# A look at mean nearest-neighbour distance and transverse speed of sound in crystals that contain hafnium

Collected below are 17 crystals that contain hafnium and their mean nearest-neighbour distance and transverse speed of sound, each value the result of a PET-OMat-S calculation in UPET.

```
crystal          structure  mean nearest-neighbour distance (Å)  transverse speed of sound (km/s)
HfSi5SnC5             P3m1                                1.972                               4.8
HfTi7Si8                Cm                                2.495                               4.3
HfV7N8                P2/m                                2.040                               4.2
Zr2Hf2C3N             R-3m                                2.297                               4.1
HfSi4GeN8               P1                                1.768                               4.1
HfNbWC3               P3m1                                2.234                               3.8
HfTa2C3              P-3m1                                2.255                               3.7
HfWCN                 P3m1                                2.218                               3.7
Hf3TiN4              Pm-3m                                2.239                               3.5
ZrHf2Si3N8              P1                                1.808                               3.4
ZrHf4Ti2IrSi8           Pm                                2.544                               3.0
HfTaW2Si4               Pm                                2.527                               2.9
HfNbAs4                 Cm                                2.676                               2.6
HfNi2          cubic Laves                                2.581                               2.4
Hf5S4                 I4/m                                2.647                               2.4
Hf6FeTeS               P-6                                2.664                               2.1
HfMnGa2               Cmmm                                2.731                               2.0
```

HfMnGa2 tops the list for mean nearest-neighbour distance with 2.731 Å, while HfSi4GeN8 comes last with 1.768 Å. By and large, the larger the mean nearest-neighbour distance, the lower the transverse speed of sound. The tendency has exceptions, among them HfTi7Si8 and ZrHf2Si3N8. Although the mean nearest-neighbour distance of HfTi7Si8 is larger, at 2.495 Å against 1.808 Å, its transverse speed of sound is higher: 4.3 km/s against 3.4 km/s. Take HfTi7Si8 and HfTaW2Si4. Their mean nearest-neighbour distances almost coincide at 2.495 Å and 2.527 Å, but their transverse speeds of sound, 4.3 km/s and 2.9 km/s, are clearly apart.